### Calculated bulk modulus and mean nearest-neighbour distance for crystals that contain yttrium

For 6 crystals that contain yttrium, the bulk modulus and mean nearest-neighbour distance below were calculated with AM05 in VASP.

\begin{tabular}{lrrr}
\hline
crystal & structure & bulk modulus (GPa) & mean nearest-neighbour distance (Å) \\
\hline
Cs2YAgI6 & Fm-3m & 18 & 3.250 \\
YAs & rock salt & 81 & 2.876 \\
Cs2YAgCl6 & Fm-3m & 25 & 2.863 \\
Y2Se3 & P-3m1 & 58 & 2.827 \\
YNi3 & Cu3Au type & 133 & 2.682 \\
YB6 & Pm-3m & 177 & 1.817 \\
\hline
\end{tabular}

Bulk modulus and mean nearest-neighbour distance mostly move in opposite directions here. YAs runs against this: its bulk modulus is higher than that of Cs2YAgCl6 (81 GPa against 25 GPa), but its mean nearest-neighbour distance is larger (2.876 Å against 2.863 Å). The bulk modulus is highest for YB6 (177 GPa) and lowest for Cs2YAgI6 (18 GPa).